**Band gap and effective electron mass of crystals of space group C2/m that contain selenium**

The table lists the band gap and effective electron mass of 9 crystals of space group C2/m that contain selenium, calculated with PBEsol in GPAW. We obtain the mean atomic mass from the formula, not from the calculations.

```
crystal     band gap (eV)  mean atomic mass (u)  electron mass (mₑ)
Pb7Bi4Se13          0.383                   138                0.14
BiSbTe2Se2          0.305                   124                0.20
Cs2SnSe3            1.744                   104                0.35
Cs2GeSe3            1.602                    96                1.35
Sb3Se4Br            0.674                    95                0.24
Cs2SiSe3            2.116                    88                1.20
Rb2CaHfSe4          0.891                    88                0.47
Rb2GeSe3            1.418                    80                0.94
Sr2MgB2Se6          0.977                    63                0.58
```

The effective electron mass peaks at 1.35 mₑ for Cs2GeSe3 and bottoms out at 0.14 mₑ for Pb7Bi4Se13. A larger effective electron mass tends to go with a larger band gap. Compare Rb2GeSe3 with Cs2SnSe3: Rb2GeSe3 has the larger effective electron mass (0.94 mₑ versus 0.35 mₑ) but the smaller band gap (1.418 eV versus 1.744 eV). The effective electron mass does not change in one direction along Cs2SiSe3 1.20 mₑ, Cs2GeSe3 1.35 mₑ, Cs2SnSe3 0.35 mₑ, even though only one element descends its group. Of the crystals, 3 contain caesium. Their mean effective electron mass is 0.97 mₑ, compared with 0.43 mₑ for the rest.

The band gaps here come from PBEsol, which usually gives smaller values than experiment.